This entry collects 9 crystals that contain osmium. For each one I list the mean nearest-neighbour distance and formation energy, calculated in the unnamed code at the PBE level.

| crystal | structure | mean nearest-neighbour distance (Å) | formation energy (eV/atom) |
|---|---|---|---|
| Ta4Fe2IrOs | R-3m | 2.71 | -0.26 |
| NbOsO4 | Cmmm | 2.01 | -1.68 |
| LaOs4Bi12 | Im-3 | 2.80 | 0.17 |
| Ti8Mn4Be3Os | Pm-3m | 2.58 | -0.27 |
| LaOs4P12 | Im-3 | 2.38 | -0.64 |
| SrOs4Sb12 | Im-3 | 2.71 | -0.13 |
| LaOs4Sb12 | Im-3 | 2.70 | -0.18 |
| LaOs4As12 | Im-3 | 2.52 | -0.36 |
| YOs4Sb12 | Im-3 | 2.70 | -0.10 |

As a rough rule, a larger mean nearest-neighbour distance comes with a higher formation energy in these crystals. Ta4Fe2IrOs and YOs4Sb12 do not fit the trend: mean nearest-neighbour distance 2.71 Å against 2.70 Å, yet formation energy -0.26 eV/atom against -0.10 eV/atom, so the formation energy of Ta4Fe2IrOs is lower. LaOs4Bi12 has the largest mean nearest-neighbour distance in the table (2.80 Å), and NbOsO4 has the smallest mean nearest-neighbour distance (2.01 Å).